### Calculated band gap, mean nearest-neighbour distance and density across crystals of two elements

Using PBE0 in the unnamed code, we calculated the band gap, mean nearest-neighbour distance and density of 11 crystals of two elements, and the results are listed below. Unlike the other columns, the mean atomic mass comes straight from the formula rather than from the calculations.

| crystal | structure | band gap (eV) | mean nearest-neighbour distance (Å) | density (g/cm³) | mean atomic mass (u) |
|---|---|---|---|---|---|
| HgSe | wurtzite | 0.4 | 2.6694 | 7.88 | 139.8 |
| ZnSe | wurtzite | 3.0 | 2.4654 | 5.19 | 72.2 |
| CdO | R3m | 1.7 | 2.1928 | 6.54 | 64.2 |
| HfO2 | rutile | 6.4 | 2.0906 | 9.26 | 70.2 |
| SnO2 | I4_1/amd | 4.2 | 2.0505 | 6.17 | 50.2 |
| ZnO | R3m | 3.2 | 1.9767 | 5.67 | 40.7 |
| TiO2 | rutile | 4.2 | 1.9384 | 4.30 | 26.6 |
| TiO2 | I4_1/amd | 4.5 | 1.9261 | 3.92 | 26.6 |
| Ta2O5 | C2/c | 5.5 | 1.8869 | 8.73 | 63.1 |
| SiO2 | Pa-3 | 7.4 | 1.8103 | 4.59 | 20.0 |
| V2O5 | C2/c | 3.5 | 1.6655 | 4.22 | 26.0 |

The table spans density values from 3.92 g/cm³ for TiO2 (I4_1/amd) up to 9.26 g/cm³ for HfO2. A higher density mostly comes with a higher mean atomic mass in this table, though not in every case. Exceptions exist. Take Ta2O5: its density, 8.73 g/cm³, is higher than that of ZnSe, 5.19 g/cm³. Yet its mean atomic mass, 63.1 u, is lower than that of ZnSe, 72.2 u. ZnSe is the less dense of the two even though its atoms are heavier. The reason is space: each atom takes up 23.1 Å³, against 12.0 Å³ in Ta2O5. Since density is mean atomic mass over volume per atom, the extra room more than cancels the extra mass.